Minimum direct gaps in a set of crystals that contain zinc

Using GPAW at the PBEsol+D3(BJ) level, I obtained the minimum direct gaps for 9 crystals that contain zinc, as tabulated below. The structures used here had been relaxed beforehand with r2SCAN, a different method. The mean atomic mass is taken from the formula of each crystal and does not come from the computations.

```
crystal     structure  minimum direct gap (eV)  mean atomic mass (u)
ZnCdTe2            Cm                     0.76                   108
ZnSe         wurtzite                     1.24                    72
ZnCd5SeS5        P31m                     0.96                    72
Zn2GaAgSe4      I-42m                     0.66                    78
ZnAl2O4        spinel                     4.00                    26
MgZnO2             Pm                     1.90                    30
ZnIn2SnO6          R3                     1.30                    51
ZnCdSeS          P3m1                     0.68                    72
ZnCdSeS        Pmc2_1                     0.88                    72
```

In general, the minimum direct gap is smaller where the mean atomic mass is higher, although the trend is not strict. An exception is found for ZnCdTe2 and Zn2GaAgSe4: the mean atomic mass of ZnCdTe2 is higher (108 u against 78 u), yet its minimum direct gap is larger (0.76 eV against 0.66 eV). Among the crystals, 3 contain oxygen. Their mean minimum direct gap is 2.40 eV, compared with 0.86 eV for the others. I find the largest minimum direct gap for ZnAl2O4 and the smallest for Zn2GaAgSe4, at 4.00 eV and 0.66 eV respectively. These calculations do not show whether all of these crystals can be made, and some of them exist only on paper.